**Calculated formation energies for crystals of space group R-3**

With PBEsol in GPAW 26.7.0, we calculate the formation energies of 10 crystals of space group R-3 and list them below. The formula gives the mean atomic mass directly, independent of the calculations.

\begin{tabular}{lrr}
\hline
crystal & formation energy (eV/atom) & mean atomic mass (u) \\
\hline
NiMo6Te8 & -0.1656 & 110.3 \\
Rh3Se8 & -0.4281 & 85.5 \\
NiMo6Se8 & -0.4515 & 84.4 \\
Li2NbBiS6 & -0.6014 & 50.8 \\
NiMo6S8 & -0.6942 & 59.4 \\
CaPbC2O6 & -1.8824 & 36.7 \\
ZrCu2WO6 & -1.9404 & 49.8 \\
CaMgC2O6 & -2.2338 & 18.4 \\
Mg6WTeO12 & -2.3951 & 32.5 \\
MgHfF6 & -3.6926 & 39.6 \\
\hline
\end{tabular}

NiMo6Te8 has the highest formation energy in the table, −0.1656 eV/atom, and MgHfF6 has the lowest formation energy, −3.6926 eV/atom. The formation energy and the mean atomic mass mostly go up together in this table. Compare CaMgC2O6 and MgHfF6. The formation energy of CaMgC2O6 is higher, −2.2338 eV/atom against −3.6926 eV/atom, but its mean atomic mass is lower: 18.4 u against 39.6 u. Splitting the table, we find a mean formation energy of −2.7738 eV/atom among the 3 crystals that contain magnesium and −0.8805 eV/atom among the remaining ones.